Calculations with PBEsol, carried out in VASP, provide the electron affinity, ionisation energy and band gap of the 12 films with (010) faces listed in the table below.

| crystal | crystal structure | film | electron affinity (eV) | ionisation energy (eV) | band gap (eV) |
|---|---|---|---|---|---|
| GaAlAs2(010) | Cm | 10.1 Å | 4.46 | 5.15 | 0.683 |
| PbF2(010) | Pnma | 3.9 Å | 2.27 | 6.85 | 4.583 |
| ZrO2(010) | Pca2_1 | 10.1 Å | 3.76 | 7.09 | 3.328 |
| Ge3Sn(010) | P2_1/m | 6.2 Å, H-capped | 3.29 | 4.96 | 1.672 |
| KCSN(010) | Pbcm | 9.9 Å | 1.81 | 5.97 | 4.166 |
| HfTiO4(010) | P2_12_12 | 10.2 Å | 3.90 | 6.79 | 2.892 |
| Cd2BiAs(010) | – | 8 Å, Bi at the surface | 3.84 | 4.11 | 0.273 |
| MgZn2Te2Se(010) | Imm2 | 8.6 Å | 3.89 | 5.38 | 1.491 |
| PdSeS(010) | P2_1/c | 5.7 Å | 4.68 | 5.21 | 0.530 |
| LiAsSe2(010) | Cc | 8.1 Å | 4.63 | 5.32 | 0.692 |
| ZrTiO4(010) | P2/c | 10.2 Å | 4.81 | 7.94 | 3.133 |
| Pb2TeS(010) | – | 8 Å, S at the surface | 4.27 | 4.81 | 0.541 |

The ionisation energy and the band gap tend to increase together: crystals with a higher ionisation energy mostly show a larger band gap. PdSeS(010) departs from this tendency: its ionisation energy is higher than that of Ge3Sn(010) (5.21 eV against 4.96 eV), yet its band gap is smaller (0.530 eV against 1.672 eV). The 3 crystals that contain oxygen have a mean ionisation energy of 7.27 eV, against 5.31 eV for the remaining crystals. The highest ionisation energy in the table belongs to ZrTiO4(010), at 7.94 eV, while the lowest is that of Cd2BiAs(010), at 4.11 eV.